Using UPET at the PET-OMat-S level, we calculated the mean nearest-neighbour distance and surface energy of 11 films that contain carbon. The results are tabulated below.

| crystal | crystal structure | film | mean nearest-neighbour distance (Å) | surface energy (J/m²) |
|---|---|---|---|---|
| Ta2C(10-10) | CdI2 type | 8.0 Å | 2.15 | 3.205 |
| Hf2TiMoC4(010) | C2/m | 4.7 Å | 2.14 | 3.139 |
| ZrHf2MoC4(010) | C2/m | 8.1 Å | 2.15 | 2.792 |
| Cr2AlC(10-10) | P6_3/mmc | 4.9 Å | 2.12 | 2.564 |
| LuNi2B2C(100) | I4/mmm | 6.8 Å | 1.82 | 2.121 |
| VAlC2(10-10) | P6_3mc | 11.4 Å | 1.94 | 1.712 |
| HfTaC2(110) | P4/mmm | 6.8 Å | 2.24 | 1.469 |
| Si3C(100) | Fmm2 | 6.8 Å | 1.87 | 1.227 |
| GeC(001) | rock salt | 10.8 Å | 2.13 | 0.705 |
| MgPbSeC(11-20) | R3m | 3.9 Å | 2.25 | 0.368 |
| Cs2PtC2(11-20) | P-3m1 | 5.8 Å | 2.17 | 0.143 |

Sorting by surface energy does not bring the mean nearest-neighbour distance into any recognisable order.